The table lists the substitution energy, change in volume per atom, distance to the site's neighbours and maximum gap near the Fermi level of 13 point defects in crystals that contain gallium. All values were calculated with r2SCAN in VASP.

| crystal | crystal structure | defect | substitution energy (eV) | change in volume (%) | mean distance to neighbours (Å) | max. gap near the Fermi level (eV) |
|---|---|---|---|---|---|---|
| YGa2InN4 | I-4 | Hf-doped, cell of 32 atoms | 0.499 | -0.218 | 2.078 | 1.67 |
| Li3AlGa2O6 | C2/m | Pb-doped, cell of 48 atoms | 8.601 | 8.485 | 2.402 | 3.77 |
| Ga2BiSe4 | P4/nnc | Al-doped, cell of 28 atoms | -0.802 | -0.103 | 2.411 | 2.38 |
| LiGaO2 | R-3m | F-doped, cell of 28 atoms | 2.099 | 3.666 | 2.174 | 4.18 |
| Sc5GaN6 | C2/m | Zr-doped, cell of 36 atoms | 0.203 | 0.282 | 2.226 | 0.81 |
| Al5GaN6 | P31m | Si-doped, cell of 36 atoms | 8.396 | 4.911 | 2.249 | 1.86 |
| GaCuTe2 | I-42d | Sb-doped, cell of 32 atoms | 0.881 | 0.128 | 2.570 | 0.63 |
| Ga2PN | Cm | Se-doped, cell of 32 atoms | 0.627 | 1.501 | 2.466 | 0.64 |
| Ga7Te10 | R32 | Sb-doped, cell of 34 atoms | 1.062 | -0.135 | 2.642 | 1.19 |
| AlGa3SbAs3 | Amm2 | Cd-doped, cell of 32 atoms | 1.026 | 1.033 | 2.632 | 0.61 |
| Al2Ga3InN6 | Pm | Pb-doped, cell of 24 atoms | 6.241 | 5.677 | 2.228 | 1.04 |
| AlGa4Sb5 | Cm | P-doped, cell of 30 atoms | -0.316 | -2.352 | 2.427 | 0.69 |
| Al2GaF9 | Cmmm | S-doped, cell of 24 atoms | 7.047 | 5.122 | 2.207 | 2.28 |

Where the substitution energy is higher, the change in volume per atom is mostly larger too. Compare Sb-doped Ga7Te10 with Zr-doped Sc5GaN6. Sb-doped Ga7Te10 has the higher substitution energy of the two, 1.062 eV against 0.203 eV. Its change in volume per atom is still smaller, -0.135 % against 0.282 %. This pair is an exception. The mean change in volume per atom is 3.813 % for the 6 crystals that contain aluminium. For the rest it is 0.732 %.

All defects are taken as neutral. Atoms are exchanged with the pure elements.